Below you will find 11 crystals that contain zinc. Their elastic constant C13 and transverse speed of sound were calculated with LDA, and SIESTA 5.4.2 was the program used.

| crystal | C13 (GPa) | transverse speed of sound (km/s) |
|---|---|---|
| Zn2TeS (P3m1) | 41 | 2.211 |
| ZnPd (P4/mmm) | 177 | 2.376 |
| ZnGeAs2 (I-42d) | 52 | 2.700 |
| Zn6TeS5 (P31m) | 48 | 2.573 |
| Mg2ZnCdO4 (P4/mmm) | 115 | 3.965 |
| Mg3ZnO4 (P4/mmm) | 100 | 5.197 |
| Zn2PBr (P3m1) | 17 | 1.869 |
| Zn2TeSe (R3m) | 39 | 2.083 |
| MgZnAsI (P3m1) | 15 | 1.133 |
| Mg2ZnCdO4 (R-3m) | 112 | 3.978 |
| ZnHgTeSe (P3m1) | 41 | 1.393 |

Among these crystals, ZnPd has the highest elastic constant C13 (177 GPa). The lowest value, 15 GPa, is found for MgZnAsI. Next, compare transverse speed of sound and elastic constant C13. In this table, a higher transverse speed of sound usually goes along with a higher elastic constant C13. Looking closely, Mg3ZnO4 and ZnPd do not fit the pattern. The transverse speed of sound is 5.197 km/s for Mg3ZnO4 and 2.376 km/s for ZnPd, while the elastic constant C13 is 100 GPa for Mg3ZnO4 and 177 GPa for ZnPd, so the elastic constant C13 of Mg3ZnO4 is lower. Here is another way to group the data. Taking only the 3 crystals that contain oxygen, the mean elastic constant C13 is 109 GPa. All the others give 54 GPa. One caution: a calculation like this cannot show that all of these crystals can be made, and some of them exist only on paper.